Using VASP with SCAN, the electron affinity and ionisation energy of 8 films that contain zirconium were calculated, and they are listed in the following table. The crystal structures had been relaxed with r2SCAN before these calculations.

| crystal | crystal structure | film | electron affinity (eV) | ionisation energy (eV) |
|---|---|---|---|---|
| ZrHfTi2O8(010) | Imm2 | 10.1 Å | 5.3 | 7.4 |
| ZrSeS(110) | Imma | 10.7 Å | 5.2 | 6.0 |
| ZrHfS4(100) | I-4m2 | 10.1 Å | 5.1 | 6.4 |
| ZrSiGe2O8(010) | Cmmm | 9.6 Å | 4.8 | 7.2 |
| Zr2HfS6(0001) | P-3m1 | 8.7 Å | 4.7 | 5.7 |
| ZrSiSe(100) | P4/nmm | 7.2 Å | 4.7 | 4.9 |
| ZrCoBi(110) | half-Heusler | 6.6 Å | 4.0 | 4.1 |
| ZrTiO4(001) | P2_1 | 15.3 Å | 1.2 | 4.1 |

Taking the 3 crystals that contain hafnium separately, their mean ionisation energy is 6.5 eV, compared with 5.3 eV for the remaining crystals. Crystals with a larger electron affinity mostly have a higher ionisation energy as well. ZrSeS(110) and ZrSiGe2O8(010) break the pattern. The electron affinity is 5.2 eV for ZrSeS(110) and 4.8 eV for ZrSiGe2O8(010), yet the ionisation energy of ZrSeS(110), 6.0 eV, is lower than the 7.2 eV of ZrSiGe2O8(010).